## Calculated effective hole mass, mean nearest-neighbour distance and band gap of crystals of space group R-3

For 9 crystals of space group R-3, the effective hole mass, mean nearest-neighbour distance and band gap were calculated with PBE+D3(BJ) using VASP. The results are collected in the following table.

| crystal | hole mass (mₑ) | mean nearest-neighbour distance (Å) | band gap (eV) |
|---|---|---|---|
| HfSn2S6 | 0.55 | 2.570 | 0.5 |
| ZrHf2S6 | 0.64 | 2.538 | 0.8 |
| MgSbSe3 | 0.91 | 2.563 | 0.8 |
| AsI3 | 0.94 | 2.828 | 2.0 |
| BiI3 | 1.10 | 3.089 | 2.4 |
| CaSbSe3 | 1.12 | 2.604 | 1.2 |
| SrSbSe3 | 1.21 | 2.637 | 1.3 |
| PI3 | 1.49 | 2.539 | 1.9 |
| ScCl3 | 1.52 | 2.491 | 3.6 |

No crystal in the table exceeds the mean nearest-neighbour distance of BiI3, which is 3.089 Å, and none falls below that of ScCl3, which is 2.491 Å. Sorting the crystals by mean nearest-neighbour distance does not bring out any consistent trend in the band gap. The mean nearest-neighbour distance increases monotonically in the series MgSbSe3 2.563 Å, CaSbSe3 2.604 Å, SrSbSe3 2.637 Å, where only one element varies, down a group of the periodic table.